### Table of band gaps for crystals that contain oxygen

The table below gives the band gaps of 11 crystals that contain oxygen, which I calculated with PBE0 in PySCF. Structural relaxation was done separately, with r2SCAN, before these runs. Unlike the other columns, the mean atomic mass is fixed by the formula.

```
crystal         structure  mean atomic mass (u)  band gap (eV)
LaCuSeO            P4/nmm                 74.36          3.217
BaTiO3   cubic perovskite                 46.64          3.830
HfSiO4              P-4m2                 45.10          4.869
YNbO4               P-4m2                 40.97          3.860
SnPbO3   cubic perovskite                 74.78          3.395
KNbO3                 R3m                 36.00          4.332
HfGeO4              P-4m2                 52.52          3.280
HfSnO4              P-4m2                 60.20          4.053
PbTiO3   cubic perovskite                 60.61          3.470
SiGeO4               Cmmm                 27.45          5.683
BaTiO3               P4mm                 46.64          3.941
```

As a rule, a larger band gap goes with a lower mean atomic mass here, with some exceptions. HfSnO4 and BaTiO3 (cubic perovskite) go against this: HfSnO4 has the larger band gap of the two (4.053 eV against 3.830 eV), yet its mean atomic mass is higher (60.20 u against 46.64 u). There is a further exception in my results. For PbTiO3 I obtain a band gap of 3.470 eV and a mean atomic mass of 60.61 u, whereas for HfGeO4 the values are 3.280 eV and 52.52 u. So PbTiO3 has the larger band gap, yet its mean atomic mass is higher than that of HfGeO4.